Crystals of four elements: net spin moment per atom outside the frozen 4f shells and volume per atom

This screening covers 9 crystals of four elements. For each crystal, the net spin moment per atom outside the frozen 4f shells and volume per atom were computed at the PBE level using VASP.

| crystal | structure | net moment per atom, without frozen 4f (μB) | volume per atom (Å³) |
|---|---|---|---|
| DyY2MnC7 | Cmcm | 0.0 | 12.0 |
| NdCo3NiC | P6/mmm | 0.1 | 12.4 |
| TbTiFe11C | Imm2 | 1.5 | 12.5 |
| PrNdNi12As7 | P-6 | 0.0 | 14.2 |
| HoMn6Ge2Sn4 | P6/mmm | 1.0 | 16.5 |
| Dy3Ga4Ni3Ru4 | Immm | 0.0 | 16.7 |
| Dy6AlIn6Fe16 | Fm-3m | 1.1 | 17.4 |
| Nd2Al5Ni3Pb4 | Cmcm | 0.0 | 22.5 |
| CsHoCoSe3 | Cmcm | 0.0 | 30.2 |

The volume per atom of CsHoCoSe3 is the largest in this set, at 30.2 Å³. At the other end, DyY2MnC7 has a volume per atom of 12.0 Å³. Within this set, the net spin moment per atom outside the frozen 4f shells does not follow the volume per atom in any evident way. Of the crystals listed, 3 contain carbon. These have a mean volume per atom of 12.3 Å³, compared with 19.6 Å³ for the remainder.